Here are 14 crystals that contain oxygen with their volume per atom, longitudinal speed of sound and shear modulus. Every value comes from a PBEsol calculation in the unnamed code.

| crystal | volume per atom (Å³) | longitudinal speed of sound (km/s) | shear modulus (GPa) |
|---|---|---|---|
| NaAuO (Cmme) | 18.45 | 2.8 | 7 |
| Gd4BiSbO4 (P4/mmm) | 19.91 | 3.8 | 36 |
| K3NaS2O8 (P-3m1) | 14.53 | 4.8 | 21 |
| Lu2SO2 (Ima2) | 16.03 | 4.8 | 55 |
| Lu2Sn2O7 (C2/m) | 15.44 | 4.9 | 37 |
| SrAgO2 (P4/mmm) | 14.51 | 5.2 | 53 |
| Sr4CaO5 (I4/m) | 16.16 | 6.1 | 62 |
| W3SnO8 (Immm) | 11.47 | 6.1 | 92 |
| Ce3TiO8 (C2/m) | 12.12 | 6.2 | 45 |
| YNbO4 (P2/c) | 12.02 | 6.7 | 70 |
| CaFeO2 (P4/mmm) | 11.22 | 7.1 | 86 |
| YScO3 (R32) | 12.85 | 7.4 | 72 |
| ZrGeO4 (I4_1/amd) | 11.74 | 7.7 | 84 |
| MgO (wurtzite) | 11.86 | 7.7 | 41 |

A higher longitudinal speed of sound usually comes with a smaller volume per atom here, with some exceptions. The trend fails for YScO3 and W3SnO8. YScO3 leads in longitudinal speed of sound, 7.4 km/s to 6.1 km/s, and yet its volume per atom of 12.85 Å³ is larger than the 11.47 Å³ of W3SnO8. The volume per atom spans from CaFeO2, at 11.22 Å³, to Gd4BiSbO4, at 19.91 Å³.